This table gives the Poisson's ratio, bulk modulus and maximum zone-centre phonon frequency without LO shift of 7 crystals that contain zinc. The figures were calculated, using PET-OMat-S within UPET.

```
crystal,structure,Poisson's ratio,bulk modulus (GPa),"max. phonon at Γ, no LO shift (cm⁻¹)"
Zn2Re2O7,Fd-3m,0.314,150.6,731.51
Zn2CdSe2S,I-4m2,0.309,54.4,269.66
LaZn2AlAs,P4/nmm,0.350,67.4,317.30
ZnGeH6,Imma,0.230,27.0,1592.21
NaScZn4P4,P2/m,0.238,69.0,329.56
ZnCu,CsCl type,0.369,114.7,195.06
Zn3CdHgS5,R3m,0.318,59.3,320.64
```

For the maximum zone-centre phonon frequency without LO shift, the extremes are ZnGeH6 (1592.21 cm⁻¹) and ZnCu (195.06 cm⁻¹), the former being the highest and the latter the lowest. The Poisson's ratio and the maximum zone-centre phonon frequency without LO shift tend to move in opposite directions: a higher Poisson's ratio mostly goes with a lower maximum zone-centre phonon frequency without LO shift. The trend does not hold for Zn3CdHgS5 and Zn2CdSe2S. Although the Poisson's ratio of Zn3CdHgS5 is higher (0.318 against 0.309), its maximum zone-centre phonon frequency without LO shift of 320.64 cm⁻¹ is higher than the 269.66 cm⁻¹ of Zn2CdSe2S.